## Results for crystals of space group P3m1: minimum direct gaps

Using VASP at the MS2 level, the minimum direct gaps were computed for 7 crystals of space group P3m1, and the table below reports them. These calculations start from structures relaxed in a preceding step with PBEsol. While the other values are calculated, the mean atomic mass is simply obtained from the chemical formula.

| crystal | minimum direct gap (eV) | mean atomic mass (u) |
|---|---|---|
| BaTlSiH | 0.2 | 92.70 |
| AlInSbAs | 0.3 | 84.62 |
| BaTiSe3 | 0.9 | 84.42 |
| AlGaInP3 | 1.6 | 50.74 |
| ScInN2 | 1.5 | 46.95 |
| Mg4CdS5 | 2.6 | 36.99 |
| Al5GaN6 | 3.7 | 24.06 |

Comparing the columns shows that a smaller minimum direct gap mostly accompanies a higher mean atomic mass, even if the pattern has exceptions. The comparison between AlGaInP3 and ScInN2 departs from this pattern, since AlGaInP3 has the higher mean atomic mass, 50.74 u against 46.95 u, while its minimum direct gap is larger, 1.6 eV against 1.5 eV. Looking at the minimum direct gap column, Al5GaN6 stands at the top with 3.7 eV, whereas BaTlSiH, at 0.2 eV, has the smallest minimum direct gap of the table.